Calculated net spin moment per atom, density of states near the Fermi level and degree of spin polarisation near the Fermi level for 13 crystals that contain manganese. Method SCAN, program VASP. Before the runs, all structures had been relaxed with PBE.

| crystal | structure | net moment per atom (μB) | DOS within 0.2 eV of the Fermi level (states/eV per atom) | degree of spin polarisation (%) |
|---|---|---|---|---|
| Ba2MnNiO6 | P4/mmm | 0.5 | 0.7 | 68 |
| Mn2BiSbO6 | Cm | 0.8 | 0.1 | 100 |
| RbMnTe2 | I-4m2 | 1.0 | 0.4 | 100 |
| Mn2CoAuSb2 | R3m | 1.4 | 0.4 | 55 |
| MnNi2Pd | I4/mmm | 1.4 | 0.9 | 68 |
| MnNi3 | Cu3Au type | 1.4 | 0.5 | 25 |
| MnSi | zinc blende | 1.5 | 0.3 | 47 |
| MnCoNiPt | P4mm | 1.7 | 0.6 | 59 |
| Mn2Co3Ni3 | P4mm | 1.8 | 0.6 | 46 |
| MnFe2Pd3 | P4/mmm | 1.9 | 0.6 | 59 |
| MnFe3CoPd3 | Pmm2 | 2.0 | 0.6 | 53 |
| Mn2CoNi | Pmm2 | 2.1 | 1.1 | 10 |
| Mn6InSn | P-6m2 | 2.4 | 0.8 | 46 |

In most rows a larger net spin moment per atom goes with a lower degree of spin polarisation near the Fermi level. Counterexample: net spin moment per atom of MnFe2Pd3 is larger than that of MnNi3 (1.9 μB, 1.4 μB), yet the degree of spin polarisation near the Fermi level of MnFe2Pd3 is higher (59 %, 25 %). Mn6InSn has the largest net spin moment per atom in the table, 2.4 μB. Ba2MnNiO6 has the smallest, 0.5 μB.